Calculated values of the maximum atomic spin moment and gap between filled and empty levels are reported here for 6 bromine vacancies. All calculations used PBE as implemented in Quantum ESPRESSO.

| crystal | crystal structure | defect | max. spin moment of an atom (μB) | gap between filled and empty levels (eV) |
|---|---|---|---|---|
| K5Br2Cl3 | C2/m | Br vacancy, cell of 29 atoms | 0.0 | 0.064 |
| LiBr | I4/mmm | Br vacancy, +2% biaxial strain in the (001) plane, cell of 31 atoms | 0.0 | 0.532 |
| NaLiBrCl | R3m | Br vacancy, cell of 27 atoms | 0.0 | 0.243 |
| BaBrCl | P4/nmm | Br vacancy, cell of 23 atoms | 0.0 | 0.265 |
| Cs3BiSbBr9 | P3m1 | Br vacancy (next to 1 Sb), cell of 27 atoms | 0.3 | 0.533 |
| KNaBr2F8 | I422 | Br vacancy, cell of 23 atoms | 0.3 | 0.934 |

Of all entries, the gap between filled and empty levels is largest for the Br vacancy in KNaBr2F8, at 0.934 eV, and smallest for the Br vacancy in K5Br2Cl3, at 0.064 eV. Gap between filled and empty levels and maximum atomic spin moment broadly go together in this set, with a larger gap between filled and empty levels usually matched by a larger maximum atomic spin moment. A close agreement in gap between filled and empty levels between the Br vacancy in LiBr (0.532 eV) and the Br vacancy in Cs3BiSbBr9 (0.533 eV) is not reflected in their maximum atomic spin moment, which is 0.0 μB for the Br vacancy in LiBr and 0.3 μB for the Br vacancy in Cs3BiSbBr9.